Calculations with PBEsol in VASP 6.6.1 give the density of states near the Fermi level and distance to the site's neighbours of 12 point defects in crystals that contain ruthenium, collected in the table below.

\begin{tabular}{lrrrr}
\hline
crystal & crystal structure & defect & DOS within 0.4 eV of the Fermi level (states/eV per atom) & mean distance to neighbours (Å) \\
\hline
Al3CoPtRu & P4mm & Cu-doped, cell of 24 atoms & 0.390 & 2.7380 \\
IrRu5 & R32 & Cu-doped, cell of 24 atoms & 0.857 & 2.6605 \\
AlRu & P4/mmm & 12.5\% Ga, +3\% biaxial strain in the (001) plane & 0.742 & 2.7791 \\
RhRu & P-3m1 & 25\% Pt & 1.181 & 2.7316 \\
RuO2 & P4\_2/mnm & W-doped, cell of 24 atoms & 0.615 & 1.9397 \\
PtRu5 & Pmmn & 10\% Ni & 1.028 & 2.6483 \\
MgZrGaRu & F-43m & Sc-doped, cell of 32 atoms & 0.585 & 2.7830 \\
Al5Rh2Ru3 & C2/m & 20\% Sn & 0.287 & 2.6301 \\
ZrTiRuN3 & P3m1 & 16.7\% S & 0.348 & 2.6904 \\
YRu3B2 & P6/mmm & 8.33\% P & 0.607 & 2.2724 \\
Al4CuRu & I422 & Si-doped, cell of 24 atoms & 0.474 & 2.9351 \\
Ti3CoCuRu & P4mm & Sc-doped, cell of 24 atoms & 0.909 & 2.8113 \\
\hline
\end{tabular}

- Whatever connection there may be between distance to the site's neighbours and density of states near the Fermi level, it does not show up in these numbers.
- Take Cu-doped IrRu5 and Al5Rh2Ru3 with 20% Sn. Their distances to the site's neighbours almost coincide at 2.6605 Å and 2.6301 Å, but their densities of states near the Fermi level, 0.857 states/eV per atom and 0.287 states/eV per atom, are clearly apart.
- Looking at density of states near the Fermi level alone, RhRu with 25% Pt leads with 1.181 states/eV per atom, and Al5Rh2Ru3 with 20% Sn trails with 0.287 states/eV per atom.